Crystals of space group R-3m: electronic permittivity, minimum direct gap and static permittivity

This table contains 10 crystals of space group R-3m with their electronic permittivity, minimum direct gap and static permittivity, calculated with r2SCAN in the unnamed plane-wave code.

| crystal | electronic relative permittivity | minimum direct gap (eV) | static relative permittivity |
|---|---|---|---|
| LaCuO2 | 4.57 | 2.8 | 12 |
| Ba3As2O8 | 3.29 | 5.4 | 18 |
| Cs2BrCl | 2.39 | 5.1 | 5 |
| Cs2BrF | 2.47 | 5.0 | 7 |
| YCuO2 | 4.63 | 3.0 | 10 |
| AgGaS2 | 7.36 | 1.7 | 12 |
| YAuO2 | 5.12 | 3.0 | 11 |
| YAgO2 | 4.60 | 3.5 | 10 |
| RbLaS2 | 4.30 | 3.2 | 12 |
| MgCN2 | 3.21 | 5.2 | 8 |

Crystals with a larger minimum direct gap tend to have a lower electronic permittivity. Ba3As2O8 departs from the tendency relative to Cs2BrCl: minimum direct gap 5.4 eV against 5.1 eV, electronic permittivity 3.29 against 2.39. Its electronic permittivity is thus higher although its minimum direct gap is larger. Among the crystals listed, electronic permittivity is highest for AgGaS2 and lowest for Cs2BrCl, with 7.36 and 2.39 respectively.